**Films with (11-20) faces that contain arsenic: calculated electron affinity, ionisation energy and minimum direct gap**

Each row of the table below is one of 10 films with (11-20) faces that contain arsenic. The columns give the electron affinity, ionisation energy and minimum direct gap, which we calculated with LDA in CP2K. We did not relax the structures in this step. They had already been relaxed with PBE.

| crystal | crystal structure | film | electron affinity (eV) | ionisation energy (eV) | minimum direct gap (eV) |
|---|---|---|---|---|---|
| Al5SbAs3P(11-20) | R3m | 4.1 Å | 3.828 | 5.720 | 1.9 |
| In5As4N(11-20) | R3m | 4.2 Å | 4.012 | 5.374 | 1.4 |
| Al2GaIn2As5(11-20) | R3m | 8.4 Å | 4.083 | 5.199 | 1.1 |
| AlGa2As3(11-20) | P3m1 | 8.1 Å | 4.089 | 5.165 | 1.3 |
| GaInAs2(11-20) | P3m1 | 8.4 Å | 4.169 | 5.215 | 1.0 |
| Al5AsP4(11-20) | R3m | 7.8 Å | 4.485 | 5.773 | 1.4 |
| CdSiAs2(11-20) | R3m | 8.3 Å | 4.646 | 4.977 | 0.5 |
| Ga5As3P2(11-20) | R3m | 6.0 Å | 4.922 | 5.280 | 0.6 |
| Al4GaAs5(11-20) | R3m | 6.1 Å | 5.036 | 5.362 | 0.4 |
| Al2Ga2AsP3(11-20) | R3m | 5.9 Å | 5.169 | 5.608 | 0.5 |

Next we compared the electron affinity with the minimum direct gap. Crystals with a larger electron affinity mostly had a smaller minimum direct gap, though not in every case. Not all crystals followed this. Compared with Al2GaIn2As5(11-20), Al5AsP4(11-20) had a larger electron affinity, 4.485 eV against 4.083 eV, and still a larger minimum direct gap, 1.4 eV against 1.1 eV.

Averaged over the 6 crystals that contain gallium, the minimum direct gap was 0.8 eV. Averaged over the others, it was 1.3 eV. Of all the crystals, Al5SbAs3P(11-20) had the largest minimum direct gap (1.9 eV), while Al4GaAs5(11-20) had the smallest (0.4 eV).